The entries in the table are the maximum zone-centre phonon frequency without LO shift, volume per atom and Young's modulus of 8 crystals of space group R3m, computed with PET-MAD-S 1.6 in UPET.

| crystal | max. phonon at Γ, no LO shift (cm⁻¹) | volume per atom (Å³) | Young's modulus (GPa) |
|---|---|---|---|
| Si4SnC5 | 930.17 | 11.485 | 353.38 |
| BaHfNCl | 487.63 | 19.919 | 105.77 |
| MgZn4SeS4 | 391.93 | 20.810 | 77.59 |
| Zr2Rh2BiSb | 215.56 | 21.331 | 141.32 |
| Al3Ga2SbAs4 | 381.30 | 24.020 | 95.42 |
| InCuSe2 | 238.32 | 24.448 | 52.59 |
| Ge5Sn4C | 600.44 | 25.665 | 54.10 |
| Al2InBSb4 | 534.20 | 27.869 | 69.56 |

The Young's modulus ranges from 52.59 GPa for InCuSe2 to 353.38 GPa for Si4SnC5. There is a general tendency in the table for the volume per atom to be smaller when the Young's modulus is higher. Al2InBSb4 and InCuSe2 go against this trend. Al2InBSb4 has the higher Young's modulus of the two (69.56 GPa against 52.59 GPa), yet its volume per atom, 27.869 Å³, is larger than that of InCuSe2, 24.448 Å³.

Calculations of this kind cannot tell us whether all of these crystals can actually be made, and some of them exist only on paper.